This table holds calculated density and lattice parameter a for 15 crystals with the fcc structure. The method is MACE-MPA-0, and the program is MACE 0.3.16.

```
crystal,density (g/cm³),a (Å)
Sr,2.655,6.03
La,6.266,5.28
Na,1.044,5.27
Pm,6.962,5.17
Y,4.555,5.06
Pb,11.005,5.00
Er,9.051,4.97
Hg,11.118,4.93
Ga,6.161,4.22
Nb,8.224,4.22
Ta,16.144,4.21
Au,18.087,4.17
W,18.119,4.07
Mo,9.764,4.03
Mn,8.086,3.56
```

Crystals with a larger lattice parameter a mostly have a lower density. Compare Hg with Mn. With 4.93 Å, Hg has the larger lattice parameter a (against 3.56 Å), yet its density of 11.118 g/cm³ is higher than the 8.086 g/cm³ of Mn.